The table covers 13 crystals that contain sulfur. Their density and mean nearest-neighbour distance were obtained from calculations with rev-vdW-DF2 in VASP.

| crystal | structure | density (g/cm³) | mean nearest-neighbour distance (Å) |
|---|---|---|---|
| HfTaSe3S | P3m1 | 7.7 | 2.61 |
| Pb4P2Te2S5 | R-3m | 6.6 | 2.85 |
| HgPbS2 | P-6m2 | 6.0 | 2.60 |
| Sn8Se7S | Cm | 5.9 | 2.75 |
| Ti4Te7S | P3m1 | 5.9 | 2.73 |
| Sn4Te4SeS3 | P3m1 | 5.9 | 2.79 |
| TaMo3S8 | P-6m2 | 5.5 | 2.43 |
| As4SeS | P3m1 | 5.3 | 2.58 |
| GeSeS | Pm | 4.8 | 2.48 |
| AsS | rock salt | 4.6 | 2.67 |
| SnS2 | Fd-3m | 4.3 | 2.59 |
| Cu2SBr2 | Pmmm | 4.2 | 2.31 |
| CrS2 | Pa-3 | 4.2 | 2.36 |

Where the density is higher, the mean nearest-neighbour distance is usually larger too. Compare HfTaSe3S and Sn4Te4SeS3: density 7.7 g/cm³ and 5.9 g/cm³, mean nearest-neighbour distance 2.61 Å and 2.79 Å. Despite the higher density, HfTaSe3S has the smaller mean nearest-neighbour distance.